# Overview of minimum optical phonon frequency, elastic constant C33 and formation energy in crystals of space group P-4m2

The values of minimum optical phonon frequency, elastic constant C33 and formation energy shown here for 11 crystals of space group P-4m2 come from MACE-MPA-0 calculations carried out in MACE. Unlike the other columns, the mean atomic mass comes straight from the formula rather than from the calculations.

| crystal | min. optical phonon at Γ (cm⁻¹) | C33 (GPa) | mean atomic mass (u) | formation energy (eV/atom) |
|---|---|---|---|---|
| Fe2CuAuSb2 | 60.5 | 154.68 | 102.6 | 0.19 |
| TaSiC2 | 173.4 | 252.39 | 58.3 | 0.10 |
| Mn2Ni3Pd3 | 103.1 | 225.38 | 75.7 | -0.14 |
| In2Ni2SnSb | 63.8 | 118.53 | 97.9 | -0.15 |
| In3AgSb2Se2 | 30.7 | 43.11 | 106.7 | -0.27 |
| GaInP2 | 80.5 | 108.47 | 61.6 | -0.31 |
| Na2MnCoAs2 | 85.5 | 33.34 | 51.6 | -0.37 |
| Ga3CuP2Se2 | 55.1 | 93.57 | 61.6 | -0.46 |
| Al3CuP2Se2 | 53.7 | 105.21 | 45.5 | -0.61 |
| Al3BP2N2 | 156.6 | 200.24 | 22.7 | -0.79 |
| Na3Ag3I2O2 | 51.1 | 62.87 | 67.8 | -0.83 |

The minimum optical phonon frequency and the elastic constant C33 go roughly together in this table, in that a higher minimum optical phonon frequency usually comes with a higher elastic constant C33. Comparing Na2MnCoAs2 and Al3CuP2Se2 shows an exception. The minimum optical phonon frequency is higher for Na2MnCoAs2 (85.5 cm⁻¹) than for Al3CuP2Se2 (53.7 cm⁻¹). The elastic constant C33, however, is lower for Na2MnCoAs2 (33.34 GPa) than for Al3CuP2Se2 (105.21 GPa).